**Table of maximum atomic spin moment and band gap for crystals of space group R-3**

This table holds calculated maximum atomic spin moment and band gap for 6 crystals of space group R-3. The calculations used r2SCAN and were run in Quantum ESPRESSO. For the structures, I used the result of a relaxation with PBEsol done before these runs. Mean atomic masses are taken from the formulas and are not calculated results.

| crystal | max. spin moment of an atom (μB) | band gap (eV) | mean atomic mass (u) |
|---|---|---|---|
| TiMnO3 | 4.0 | 1.9 | 30 |
| Ba2LaRuO6 | 1.7 | 1.3 | 61 |
| FeCo3S8 | 1.0 | 0.0 | 41 |
| Sr2LaRuO6 | 1.7 | 1.4 | 51 |
| Ti2AlFeO6 | 3.3 | 0.4 | 27 |
| La2AlFeO6 | 3.9 | 1.8 | 46 |

Crystals with a larger band gap mostly have a larger maximum atomic spin moment as well. The tendency does not hold for Sr2LaRuO6 and Ti2AlFeO6. With 1.4 eV against 0.4 eV, Sr2LaRuO6 has the larger band gap, but its maximum atomic spin moment, 1.7 μB, is smaller than that of Ti2AlFeO6, 3.3 μB. The largest maximum atomic spin moment in the table belongs to TiMnO3 (4.0 μB), the smallest to FeCo3S8 (1.0 μB).